We look at 20 point defects in crystals that contain cadmium. Their outward shift of the neighbours and gap between filled and empty levels were calculated with PBEsol. The code was VASP.

\begin{tabular}{lrrrr}
\hline
crystal & crystal structure & defect & mean outward shift of neighbours (Å) & gap between filled and empty levels (eV) \\
\hline
CdHgTeS & P3m1 & Te vacancy, cell of 35 atoms & -0.50 & 0.017 \\
ZnCd4Te4Se & R3m & Te vacancy (site 3 of 4), cell of 29 atoms & -0.42 & 0.615 \\
Cd5HgSe3S3 & P3m1 & S vacancy (site 3 of 3), cell of 35 atoms & -0.37 & 0.562 \\
Cd2SbPS6 & – & S vacancy (3-fold site), sheet, cell of 29 atoms & -0.31 & 1.437 \\
Cd4Te3Se & P3m1 & Cd vacancy (site 4 of 4), cell of 31 atoms & -0.27 & 0.000 \\
Cd2SeS & P3m1 & Se vacancy (site 2 of 2), cell of 31 atoms & -0.25 & 1.019 \\
ZnCdTe2 & R3m & Zn-on-Te antisite (next to 1 Cd and 3 Zn), −3\% biaxial strain in the (0001) plane, cell of 28 atoms & -0.19 & 0.154 \\
CdHg2Se3 & C2 & Se vacancy (3-fold site), cell of 23 atoms & -0.14 & 0.902 \\
Mg3CdO4 & Pm-3m & Mg-on-Cd antisite, cell of 32 atoms & -0.12 & 1.275 \\
CdSnAs2 & I-42d & As-on-Sn antisite, cell of 32 atoms & -0.09 & 0.000 \\
MgCdTe2 & R3m & Cd-on-Te antisite (next to 1 Cd and 3 Mg), −2\% biaxial strain in the (0001) plane, cell of 28 atoms & -0.04 & 0.470 \\
MgZnCdO3 & Cm & Mg-on-Zn antisite, +1\% biaxial strain in the (11-20) plane, cell of 24 atoms & -0.02 & 1.086 \\
Lu2CdS4 & spinel & S-on-Cd antisite, cell of 28 atoms & -0.01 & 0.947 \\
CdHg5Te6 & P31m & Cd-on-Te antisite (site 2 of 3), cell of 36 atoms & -0.01 & 0.067 \\
MgZn2CdO4 & P3m1 & Mg-on-Zn antisite (site 2 of 2), cell of 32 atoms & 0.00 & 0.512 \\
Be3CdSeS3 & P3m1 & S vacancy (site 3 of 3), cell of 31 atoms & 0.00 & 0.846 \\
Lu2CdSe4 & spinel & Cd-on-Lu antisite, cell of 28 atoms & 0.02 & 0.000 \\
Ga2CdSnO6 & P-3m1 & O vacancy (next to 3 Sn), cell of 29 atoms & 0.13 & 0.320 \\
CdS & rock salt & Cd-on-S antisite, cell of 32 atoms & 0.15 & 0.000 \\
CdSi2SnO6 & C2/c & Sn-on-Cd antisite, cell of 40 atoms & 0.16 & 2.625 \\
\hline
\end{tabular}

The Sn-on-Cd antisite in CdSi2SnO6 has the largest outward shift of the neighbours, at 0.16 Å. The Te vacancy in CdHgTeS has the smallest, at -0.50 Å. There is no clear link between gap between filled and empty levels and outward shift of the neighbours in these data. For the 3 crystals that contain tin, the mean outward shift of the neighbours comes to 0.07 Å. For all other crystals, it comes to -0.15 Å.